## Nitrogen-doped crystals: computed gap between filled and empty levels and maximum atomic spin moment

The following table holds the gap between filled and empty levels and maximum atomic spin moment of 13 nitrogen-doped crystals. All values come from calculations with LDA in SIESTA 5.4.2. A relaxation with PBEsol precedes these calculations and fixes the structures.

| crystal | crystal structure | defect | gap between filled and empty levels (eV) | max. spin moment of an atom (μB) |
|---|---|---|---|---|
| BaZrO3 | I4/mcm | N-doped, cell of 30 atoms | 0.00 | 0.634 |
| Mg2ZnO3 | P-3m1 | N-doped, +3% biaxial strain in the (0001) plane, cell of 24 atoms | 0.00 | 0.527 |
| ScZnInO4 | R3m | N-doped, cell of 28 atoms | 0.00 | 0.592 |
| Ba2ZrSnO6 | P4/mmm | N-doped, cell of 40 atoms | 0.00 | 0.603 |
| HfZn2O4 | spinel | N-doped, cell of 28 atoms | 0.00 | 0.502 |
| K2TaSbO6 | Fm-3m | N-doped, cell of 40 atoms | 0.00 | 0.563 |
| Cs2O | Pnnm | N-doped, cell of 24 atoms | 0.02 | 0.839 |
| Ba2ZrHfO6 | P4/mmm | N-doped, cell of 30 atoms | 0.03 | 0.732 |
| SiGeO4 | Cmmm | N-doped, cell of 24 atoms | 0.26 | 0.721 |
| ZrO2 | P4_2/mnm | N-doped, cell of 24 atoms | 0.39 | 0.636 |
| Ta3NbO10 | Amm2 | N-doped, cell of 28 atoms | 0.45 | 0.606 |
| HfTi3O8 | C222 | N-doped, cell of 36 atoms | 0.58 | 0.688 |
| ZrHfGe2O8 | I-4 | N-doped, cell of 24 atoms | 0.60 | 0.726 |

The maximum atomic spin moment and the gap between filled and empty levels tend to move together: where the maximum atomic spin moment is larger, the gap between filled and empty levels is usually larger too. A case that does not fit is the comparison of N-doped Cs2O (maximum atomic spin moment 0.839 μB, gap between filled and empty levels 0.02 eV) with N-doped Ta3NbO10 (maximum atomic spin moment 0.606 μB, gap between filled and empty levels 0.45 eV), where the larger maximum atomic spin moment is accompanied by a smaller gap between filled and empty levels.